# Energy above the bulk, band gap and effective electron mass of sheets that contain tellurium

For 12 sheets that contain tellurium I give here the energy above the bulk, band gap and effective electron mass. The values come from my own calculations with r2SCAN+D3(BJ), run in the unnamed code.

| crystal | form | energy above the bulk (J/m²) | band gap (eV) | electron mass (mₑ) |
|---|---|---|---|---|
| Mo3TeSeS4 | 3 layers | 0.48 | 0.5 | 0.522 |
| YSiTe3 | single layer | 0.26 | 1.3 | 0.387 |
| InTe | 2 layers | 0.24 | 1.4 | 0.320 |
| ThTe3 | 2 layers | 0.30 | 0.9 | 0.286 |
| Ga3In3TeSe5 | single layer | 0.26 | 2.1 | 0.205 |
| TiGeTe6 | 2 layers | 0.37 | 0.5 | 0.130 |
| SiBiTe3 | 3 layers | 0.28 | 1.3 | 0.126 |
| Bi3SbTe3Se3 | single layer | 0.31 | 1.1 | 0.119 |
| Bi2Sb2Te5Se | 2 layers | 0.31 | 0.7 | 0.109 |
| Bi3SbTe6 | 3 layers | 0.31 | 0.7 | 0.107 |
| Bi2Te3 | 2 layers | 0.31 | 0.8 | 0.098 |
| As2Te2S | 2 layers | 0.36 | 1.0 | 0.094 |

On the whole, the band gap is smaller where the energy above the bulk is higher. The tendency does not hold for As2Te2S and Bi2Sb2Te5Se: with 0.36 J/m² the energy above the bulk of As2Te2S is higher than the 0.31 J/m² of Bi2Sb2Te5Se, while the band gap of As2Te2S, 1.0 eV, is larger than that of Bi2Sb2Te5Se, 0.7 eV. Another case that does not fit is Bi3SbTe3Se3 compared with ThTe3. With 0.31 J/m² against 0.30 J/m², Bi3SbTe3Se3 has the higher energy above the bulk, and still its band gap of 1.1 eV is larger than the 0.9 eV I obtain for ThTe3.